## On the volume per atom, elastic constant C12 and elastic constant C11 of crystals of space group P-3m1 that contain palladium

Calculations with MACE-MPA-0 in MACE provide the volume per atom, elastic constant C12 and elastic constant C11 of the 17 crystals of space group P-3m1 that contain palladium gathered in the table below.

| crystal | volume per atom (Å³) | C12 (GPa) | C11 (GPa) |
|---|---|---|---|
| Au3PdSn4 | 22.974 | 75 | 97.6 |
| Au2PdSn3 | 22.697 | 76 | 99.4 |
| PdPtTe2 | 22.534 | 100 | 136.4 |
| NiPdBi2 | 21.427 | 69 | 116.7 |
| NiAu2PdSn4 | 21.282 | 76 | 112.1 |
| CuPdSn2 | 20.084 | 80 | 100.7 |
| CoCu2Pd3Sn6 | 19.663 | 84 | 113.4 |
| AlPd2Si2 | 15.639 | 122 | 150.7 |
| Co2PdSi6 | 13.998 | 133 | 249.2 |
| NiPd | 13.380 | 146 | 258.0 |
| Cr2PdRuP4 | 13.169 | 151 | 210.3 |
| CoCuPd | 13.093 | 124 | 275.9 |
| FeCoPd | 13.034 | 121 | 283.0 |
| Fe5Pd | 12.635 | 101 | 212.2 |
| Fe3Co2Pd | 12.504 | 142 | 317.8 |
| FeNi4Pd | 12.067 | 142 | 316.7 |
| Ni5Pd | 11.815 | 164 | 312.7 |

The volume per atom broadly moves against the elastic constant C11, so that crystals whose elastic constant C11 is higher tend to have a volume per atom that is smaller. A departure from this tendency is seen for PdPtTe2 and CuPdSn2. Of the two, PdPtTe2 has the higher elastic constant C11, 136.4 GPa compared with 100.7 GPa, whereas its volume per atom, 22.534 Å³, is larger than the 20.084 Å³ of CuPdSn2. The tendency is broken as well by Co2PdSi6 and Cr2PdRuP4. Of the two, Co2PdSi6 has the higher elastic constant C11 (249.2 GPa against 210.3 GPa), whereas its volume per atom is larger: 13.998 Å³ for Co2PdSi6 and 13.169 Å³ for Cr2PdRuP4.